For 13 elemental crystals, the shear modulus and bulk modulus were calculated with GFN1-xTB using tblite 0.8.0, and the results are collected in the table below.

| crystal | structure | shear modulus (GPa) | bulk modulus (GPa) |
|---|---|---|---|
| C | diamond | 508 | 530.1 |
| C | I4/mmm | 430 | 493.1 |
| Ru | fcc | 151 | 213.6 |
| C | R-3m | 110 | 180.7 |
| Ir | hcp | 69 | 208.2 |
| Ti | hcp | 56 | 152.5 |
| Rh | hcp | 39 | 191.4 |
| Ge | P4_32_12 | 38 | 59.1 |
| Ge | R-3 | 34 | 59.8 |
| Ge | Ia-3 | 33 | 63.0 |
| Ge | I4/mmm | 27 | 65.2 |
| Ge | Cmcm | 26 | 61.1 |
| Pd | hcp | 14 | 149.2 |

The bulk modulus ranges from 59.1 GPa for Ge (P4_32_12) to 530.1 GPa for C (diamond). A tendency can be observed for the bulk modulus to be higher in crystals whose shear modulus is higher, though not without exceptions. The tendency does not hold for Ge (P4_32_12) and Pd. The shear modulus is 38 GPa for Ge (P4_32_12) and 14 GPa for Pd, but the bulk modulus of Ge (P4_32_12), 59.1 GPa, is lower than the 149.2 GPa of Pd. Separating the 3 crystals that contain carbon from the remainder gives mean values of the bulk modulus of 401.3 GPa and 122.3 GPa, respectively.